Calculated values of the maximum gap near the Fermi level and distance to the site's neighbours are presented for 12 point defects in crystals that contain aluminium. The calculations were carried out with VASP at the PBE level.

| crystal | crystal structure | defect | max. gap near the Fermi level (eV) | mean distance to neighbours (Å) |
|---|---|---|---|---|
| Al5InN6 | P31m | Sn-doped, cell of 36 atoms | 2.42 | 2.15 |
| GaAlN2 | P-4m2 | Mg-doped, cell of 32 atoms | 2.56 | 2.06 |
| AlIn3O6 | R3 | Zr-doped, cell of 40 atoms | 1.50 | 2.11 |
| AlInP2 | P-4m2 | 12.5% Ge | 0.55 | 2.55 |
| Al3InAs3P | R3m | Se-doped, cell of 48 atoms | 0.69 | 2.59 |
| AlIn4P5 | R3m | 25% Zn | 0.76 | 2.43 |
| Al5GaN6 | Cm | 16.7% C | 2.37 | 1.99 |
| AlAuS2 | P6_3/mmc | 12.5% Cd | 1.04 | 2.55 |
| ScAl2InN4 | I-4 | Sn-doped, cell of 32 atoms | 2.12 | 2.20 |
| Al2AsP | Pm | Se-doped, cell of 24 atoms | 1.29 | 2.55 |
| Al5GaAs6 | Pmm2 | 16.7% Se | 0.92 | 2.58 |
| Sc3AlGa2N6 | P3m1 | Zn-doped, cell of 36 atoms | 2.26 | 2.08 |

The largest distance to the site's neighbours in the table belongs to Se-doped Al3InAs3P (2.59 Å), and the smallest to Al5GaN6 with 16.7% C (1.99 Å). The distance to the site's neighbours and the maximum gap near the Fermi level broadly move in opposite directions: where the former is larger, the latter is usually smaller.

One exception is Sn-doped Al5InN6 relative to Zn-doped Sc3AlGa2N6. The distance to the site's neighbours is 2.15 Å for Sn-doped Al5InN6 and 2.08 Å for Zn-doped Sc3AlGa2N6, but the maximum gap near the Fermi level of Sn-doped Al5InN6, 2.42 eV, is larger than the 2.26 eV of Zn-doped Sc3AlGa2N6. A further exception is found for AlAuS2 with 12.5% Cd and AlIn4P5 with 25% Zn: AlAuS2 with 12.5% Cd has the larger distance to the site's neighbours of the two (2.55 Å against 2.43 Å), yet its maximum gap near the Fermi level (1.04 eV) is larger than that of AlIn4P5 with 25% Zn (0.76 eV). The 5 crystals that contain nitrogen have a mean distance to the site's neighbours of 2.10 Å, compared with 2.48 Å for the remainder.